### Films with (010) faces: maximum atomic spin moment, work function and density of states near the Fermi level

Listed here are 7 films with (010) faces together with their maximum atomic spin moment, work function and density of states near the Fermi level. The values were computed with WC in SIESTA 5.4.2. The structures used were those relaxed previously with PBE, a separate method.

```
crystal        crystal structure                    film  max. spin moment of an atom (μB)  work function (eV)  DOS within 0.2 eV of the Fermi level (states/eV per atom)
Mn2Fe3B5(010)                  –  7 Å, Mn at the surface                             2.677               4.474                                                       0.71
Fe3Pd(010)                  Cmmm                   8.4 Å                             2.957               4.548                                                       0.79
CoNi3Pd2(010)               Amm2                   5.6 Å                             2.060               4.644                                                       1.50
FeB(010)                       –  7 Å, Fe at the surface                             1.813               4.743                                                       0.96
FeCo2Pt3(010)               C2/m                   5.7 Å                             3.363               4.904                                                       1.36
VWO4(010)                   Cmmm                   3.4 Å                             2.326               4.926                                                       0.70
TiCrO4(010)                 Cmmm                  13.0 Å                             2.197               6.034                                                       0.29
```

The values of the maximum atomic spin moment and of the work function appear unrelated in this table.